### Calculated Poisson's ratio, elastic constant C11, mean nearest-neighbour distance and Young's modulus for crystals of three elements

All 10 crystals of three elements in the table were run through SevenNet with SevenNet-0 to obtain their Poisson's ratio, elastic constant C11, mean nearest-neighbour distance and Young's modulus.

| crystal | Poisson's ratio | C11 (GPa) | mean nearest-neighbour distance (Å) | Young's modulus (GPa) |
|---|---|---|---|---|
| Si7PbC8 (P3m1) | 0.26 | 320 | 1.92 | 257 |
| NbAl4C4 (P-3m1) | 0.29 | 309 | 2.03 | 224 |
| GaBi3O6 (R3) | 0.40 | 144 | 2.14 | 50 |
| Al2CoPt (P4/mmm) | 0.40 | 181 | 2.54 | 100 |
| MnAl2Ru (P4/mmm) | 0.27 | 139 | 2.59 | 145 |
| Ni2PdPt (I4/mmm) | 0.37 | 262 | 2.63 | 160 |
| Ca3PF3 (Pm-3m) | 0.27 | 114 | 2.67 | 79 |
| KInIr (half-Heusler) | 0.28 | 84 | 2.95 | 55 |
| Ba3GeO (Pm-3m) | 0.31 | 60 | 2.96 | 43 |
| NaAuHg (P-6m2) | 0.31 | 75 | 2.99 | 31 |

As a rule, though with exceptions, the mean nearest-neighbour distance is smaller in crystals whose elastic constant C11 is higher. Compared with GaBi3O6, Ni2PdPt has a higher elastic constant C11, 262 GPa against 144 GPa, and nevertheless a larger mean nearest-neighbour distance, 2.63 Å against 2.14 Å. At the top of the range sits Si7PbC8, with an elastic constant C11 of 320 GPa. Ba3GeO is at the bottom with 60 GPa.